## Crystals that contain niobium: mean nearest-neighbour distance and formation energy

The table below lists the mean nearest-neighbour distance and formation energy of 14 crystals that contain niobium, calculated with PBE in VASP 6.6.1.

```
crystal     structure  mean nearest-neighbour distance (Å)  formation energy (eV/atom)
Hf3Ta2NbC6       C2/m                                 2.26                       −0.86
Nb6AlPt          Pm-3                                 2.66                       −0.32
Cs3NbAl2B3      P-62m                                 2.72                        0.78
HfNbC2          Fd-3m                                 2.27                       −0.84
NbBrO2         P4/mmm                                 2.12                       −2.03
TaNbP2         P4/mmm                                 2.53                       −0.54
Ta2NbC3         P-6m2                                 2.27                       −0.22
NbVO4         P-42_1m                                 1.98                       −2.54
NbAlBi             Cc                                 2.82                        0.06
NbVN2           P-6m2                                 2.12                       −1.12
Nb3WO8           Pmmm                                 2.02                       −2.36
HfNbV4           R-3m                                 2.67                       −0.01
Hf2TaNbC4        Imm2                                 2.26                       −0.84
Ta2NbC3        Pmc2_1                                 2.16                       −0.16
```

Of all entries, NbAlBi has the largest mean nearest-neighbour distance (2.82 Å), while NbVO4 has the smallest (1.98 Å). The formation energy and the mean nearest-neighbour distance broadly follow each other in this table: where one is higher, the other is mostly larger. Compare Ta2NbC3 (Pmc2_1) and HfNbC2: Ta2NbC3 (Pmc2_1) has a higher formation energy, −0.16 eV/atom against −0.84 eV/atom, and still its mean nearest-neighbour distance of 2.16 Å is smaller than the 2.27 Å of HfNbC2.